## Calculated band gap, lattice parameter c and formation energy of crystals of space group Pnma that contain carbon

Here we list 8 crystals of space group Pnma that contain carbon together with their band gap, lattice parameter c and formation energy. The values are results of PBE calculations that we run in VASP 6.6.1.

| crystal | band gap (eV) | c (Å) | formation energy (eV/atom) |
|---|---|---|---|
| CaCO3 | 4.715 | 4.543 | -2.29 |
| HfMoC | 0.000 | 4.945 | -0.43 |
| CdCO3 | 2.553 | 4.593 | -1.35 |
| HfCrC | 0.000 | 5.501 | -0.31 |
| HfWC | 0.000 | 4.916 | -0.42 |
| HfVC | 0.000 | 5.019 | -0.47 |
| MgCO3 | 4.532 | 4.383 | -2.04 |
| BaCO3 | 4.314 | 4.770 | -2.25 |

The 4 crystals that contain oxygen have a mean band gap of 4.029 eV, the others one of 0.000 eV. Most crystals that have a higher formation energy show a smaller band gap. One departure is seen for MgCO3, whose formation energy of -2.04 eV/atom is higher than the -2.25 eV/atom of BaCO3, while its band gap of 4.532 eV is larger than the 4.314 eV of BaCO3. Band gaps calculated with PBE are usually smaller than measured ones.